## Young's modulus and elastic constant C12 across crystals that contain sodium

For 8 crystals that contain sodium, the Young's modulus and elastic constant C12 below were calculated with PBEsol in VASP. The calculations say nothing about whether all of these crystals can be made. Some have been described only on paper.

```
crystal                    Young's modulus (GPa)  C12 (GPa)
CsNaNb2O6 (P4/mmm)                         272.3     139.88
NaLaTa2O6 (Fm-3m)                          197.2     104.46
NaLiGeTeO6 (R3)                             84.2      91.77
NaNbO3 (cubic perovskite)                  274.3      73.37
NaLiAsPN4 (I-4)                            173.0      40.07
NaHg3 (Cu3Au type)                          24.4      25.97
NaTlGeF6 (F-43m)                            40.0      23.67
KNa2Bi (Heusler)                            29.8      12.94
```

NaNbO3 has the highest Young's modulus in the table (274.3 GPa), and NaHg3 has the lowest (24.4 GPa). Crystals with a higher elastic constant C12 mostly have a higher Young's modulus. NaLaTa2O6 runs against this: its elastic constant C12 is higher than that of NaNbO3 (104.46 GPa against 73.37 GPa), but its Young's modulus is lower (197.2 GPa against 274.3 GPa). The Young's modulus averages 207.0 GPa over the 4 crystals that contain oxygen and 66.8 GPa over all others.